Crystals that contain oxygen and their calculated Debye temperature and density

Listed below are the calculated Debye temperature and density of 12 crystals that contain oxygen. All values come from r2SCAN calculations carried out in VASP 6.6.1.

| crystal | structure | elastic Debye temperature (K) | density (g/cm³) |
|---|---|---|---|
| Ba2WMoO6 | Fm-3m | 473 | 8.0 |
| CsNbO3 | cubic perovskite | 594 | 6.5 |
| SrSnO3 | cubic perovskite | 559 | 6.3 |
| CuO | P4_2/mmc | 294 | 6.1 |
| CdAs2O6 | P-31m | 514 | 5.9 |
| Sn2SeO3 | R-3m | 365 | 5.9 |
| SnSiO4 | Pmmm | 714 | 5.8 |
| SiGeO4 | Cmmm | 946 | 5.3 |
| WS2O | P4/mmm | 431 | 5.3 |
| NbCuO3 | C2/m | 324 | 4.9 |
| CaTeO4 | I4_1/a | 411 | 4.9 |
| Sc3AlO | Pm-3m | 570 | 3.5 |

Of all crystals listed, SiGeO4 has the highest Debye temperature (946 K), while CuO has the lowest (294 K). Knowing the Debye temperature of a crystal in this table gives no clear indication of its density. Although the Debye temperature of SrSnO3 (559 K) is close to that of Sc3AlO (570 K), their density differs clearly: 6.3 g/cm³ against 3.5 g/cm³.